### Densities of states near the Fermi level of crystals that contain ruthenium

Calculated values of densities of states near the Fermi level for 9 crystals that contain ruthenium are collected in the table. The calculations used PBE+rVV10L in VASP 6.6.1. All structures come from an earlier relaxation with PBEsol, a different method. Only the formula is needed for the mean atomic mass, so this column is not a calculated result.

| crystal | DOS within 0.2 eV of the Fermi level (states/eV per atom) | mean atomic mass (u) |
|---|---|---|
| RuWO5 (Amm2) | 0.2 | 52 |
| CaRuO3 (cubic perovskite) | 0.4 | 38 |
| SrRuO3 (cubic perovskite) | 0.5 | 47 |
| SrRuO3 (I4/mcm) | 0.5 | 47 |
| BaRuO3 (cubic perovskite) | 0.5 | 57 |
| TiAl2Ru3 (P-3m1) | 0.6 | 68 |
| TiTa2Ru3 (P-3m1) | 1.1 | 119 |
| NbRu (P4/mmm) | 1.2 | 97 |
| TiNb2Ru3 (P-3m1) | 1.2 | 89 |

The mean atomic mass and the density of states near the Fermi level tend to rise together: a crystal whose mean atomic mass is higher usually has a higher density of states near the Fermi level. Against the trend, the density of states near the Fermi level of RuWO5 (0.2 states/eV per atom) is lower than that of SrRuO3 (cubic perovskite) (0.5 states/eV per atom), even though the mean atomic mass of RuWO5 is higher, 52 u against 47 u. The 5 crystals that contain oxygen have a mean density of states near the Fermi level of 0.4 states/eV per atom, the others one of 1.0 states/eV per atom.